Listed below are 16 crystals of three elements together with their mean nearest-neighbour distance and formation energy. These values were obtained from calculations with PBEsol performed in VASP. The column for the mean atomic mass was determined by the formula of each compound, not by the calculations.

```
crystal,mean atomic mass (u),mean nearest-neighbour distance (Å),formation energy (eV/atom)
TiAl3C3 (P6_3/mmc),24,2.03,-0.2889
Na3AgF4 (Pm-3m),32,2.37,-2.2347
CuSnO3 (R3c),46,2.04,-1.2085
Zr3TiN4 (Cmmm),47,2.22,-1.9219
InCu7O4 (C2/m),52,1.88,-0.4221
HfSn3O8 (Cm),55,1.99,-2.1130
Zr7HfN8 (P2/m),58,2.26,-1.9773
Nb3CrC2 (Cm),59,2.08,-0.3814
Ta2WSi6 (C222),79,2.55,-0.5073
Ru4SiGe3 (R3),81,2.42,-0.4004
AlCu9Pt2 (P4/mmm),82,2.57,-0.1557
ZrCrMo2 (P2/m),84,2.65,0.1595
NiPtSi (Pm),94,2.31,-0.6532
Cd6TeSe5 (P3m1),100,2.65,-0.5181
In6I3N (Fm-3m),108,2.78,0.1544
Sn4Te3Se (R3m),117,2.98,-0.3120
```

The mean nearest-neighbour distance ranged from 1.88 Å for InCu7O4 to 2.98 Å for Sn4Te3Se. A tendency was apparent for the mean atomic mass to be higher in crystals whose mean nearest-neighbour distance was larger. An exception to this tendency was Na3AgF4: its mean nearest-neighbour distance was larger than that of HfSn3O8 (2.37 Å against 1.99 Å), yet its mean atomic mass was lower (32 u against 55 u).